**Density and volume per atom of crystals of space group Fmm2**

For 7 crystals of space group Fmm2 I have computed the density and volume per atom with SevenNet-l3i5+D3(BJ), using SevenNet. The results are collected in the table below. Unlike the other columns, the mean atomic mass requires no calculation of the kind described here, since it is fixed by the formula.

| crystal | density (g/cm³) | volume per atom (Å³) | mean atomic mass (u) |
|---|---|---|---|
| SiGe5Sn2 | 5.229 | 24.95 | 78.58 |
| Zn2AlAgS2O2 | 4.732 | 15.87 | 45.22 |
| Cd2Br3Cl | 4.274 | 32.37 | 83.33 |
| Cd2BrCl3 | 3.818 | 29.80 | 68.51 |
| KNaPdF4 | 3.571 | 16.24 | 34.93 |
| Rb2KAsCl3F3 | 2.965 | 25.11 | 44.83 |
| AlB6N7 | 2.302 | 9.78 | 13.56 |

No crystal in the table exceeds Cd2Br3Cl in volume per atom (32.37 Å³), and none falls below AlB6N7 (9.78 Å³). There is a tendency, though not a strict one, for the volume per atom to increase with the mean atomic mass. Consider SiGe5Sn2 and Cd2BrCl3. The mean atomic mass is 78.58 u for SiGe5Sn2 and 68.51 u for Cd2BrCl3, so SiGe5Sn2 has the higher mean atomic mass. Its volume per atom, however, is smaller: 24.95 Å³, as against 29.80 Å³. Averaged over the 3 crystals that contain chlorine, the volume per atom is 29.09 Å³. For the remaining crystals the mean is 16.71 Å³.